The table lists work function and maximum atomic spin moment for 8 sheets that contain sulfur, all calculated at the LDA level with VASP. The crystal structures were relaxed beforehand with PBE.

| crystal | work function (eV) | max. spin moment of an atom (μB) |
|---|---|---|
| HfVSe2S2 | 5.778 | 1.017 |
| FeNiS2 | 4.929 | 0.906 |
| NbCrS4 | 5.900 | 2.187 |
| FeNi3S4 | 5.118 | 1.316 |
| ZrVSe2S2 | 5.772 | 0.902 |
| NbFeS4 | 5.798 | 0.768 |
| VPtSe2S2 | 5.671 | 1.079 |
| VSnSe2S2 | 5.852 | 0.559 |

Plotted against each other, maximum atomic spin moment and work function show no clear pattern for these crystals. The maximum atomic spin moment ranges from 0.559 μB for VSnSe2S2 to 2.187 μB for NbCrS4.